Calculated density and lattice parameter c of crystals of space group P-6 that contain silicon

For 8 crystals of space group P-6 that contain silicon, we calculated the density and lattice parameter c with PBE, using the unnamed plane-wave code, and the results are collected in the table below.

```
crystal      density (g/cm³)  c (Å)
Si3Ge3N8                4.23   3.02
Ti3Si3N8                3.27   3.05
Hf3Si3N8                6.32   3.17
Zr3Si3N8                4.02   3.17
Ti6GaSiB                4.85   3.31
Ti3Co3Si2Ge             6.27   3.70
Ti3Co3SiGe2             6.74   3.76
Zr3V2Ru3Si              7.85   4.00
```

The values of the lattice parameter c span from 3.02 Å, found for Si3Ge3N8, to 4.00 Å, found for Zr3V2Ru3Si. There is a broad tendency for the density to be higher in crystals whose lattice parameter c is larger. The trend does not hold for Ti6GaSiB and Hf3Si3N8. Although the lattice parameter c of Ti6GaSiB, 3.31 Å, is larger than that of Hf3Si3N8, 3.17 Å, its density is lower, at 4.85 g/cm³ against 6.32 g/cm³. Averaged over the 4 crystals that contain nitrogen, the lattice parameter c is 3.10 Å, compared with 3.69 Å for the remaining ones.